Films with (11-20) faces: calculated ionisation energy, electron affinity and minimum direct gap

I ran PBE+D3 calculations in GPAW 26.7.0 for 13 films with (11-20) faces, and the table gives the resulting ionisation energy, electron affinity and minimum direct gap. The structures were not relaxed in these runs, as that had already been done with PBE.

| crystal | crystal structure | film | ionisation energy (eV) | electron affinity (eV) | minimum direct gap (eV) |
|---|---|---|---|---|---|
| GaInAsN(11-20) | P3m1 | 7.4 Å | 4.71 | 4.392 | 0.54 |
| CdHgTeSe(11-20) | R3m | 9.1 Å | 5.26 | 4.257 | 1.01 |
| Hg2PBr(11-20) | R3m | 8.7 Å | 5.41 | 4.090 | 1.34 |
| CuAgCl2(11-20) | P3m1 | 7.9 Å | 5.45 | 4.090 | 1.36 |
| GePb3C2(11-20) | P3m1 | 4.0 Å | 4.51 | 4.036 | 0.60 |
| GaInAs2(11-20) | P3m1 | 8.4 Å | 5.12 | 3.994 | 1.13 |
| InBSbP(11-20) | P3m1 | 7.9 Å | 4.72 | 3.919 | 1.03 |
| GaP(11-20) | – | 8 Å, P at the surface | 5.51 | 3.690 | 2.05 |
| MgZnCdTe3(11-20) | P3m1 | 6.8 Å | 5.41 | 3.590 | 1.82 |
| Mg2AsI(11-20) | R3m | 6.7 Å | 4.97 | 3.581 | 1.39 |
| Ga2AsP(11-20) | – | 8 Å, As at the surface | 5.23 | 3.571 | 1.93 |
| In3SbAsP(11-20) | P3m1 | 4.4 Å | 4.98 | 3.455 | 1.73 |
| Sr2IBrCl2(11-20) | R3m | 9.6 Å | 6.59 | 2.837 | 3.75 |

The minimum direct gap and the electron affinity tended to move in opposite directions: where the minimum direct gap was larger, the electron affinity was mostly smaller. CuAgCl2(11-20) and InBSbP(11-20) did not fit this. The minimum direct gap of CuAgCl2(11-20) was larger (1.36 eV against 1.03 eV), but its electron affinity was larger, 4.090 eV against 3.919 eV. The minimum direct gap ranged from 0.54 eV for GaInAsN(11-20) up to 3.75 eV for Sr2IBrCl2(11-20).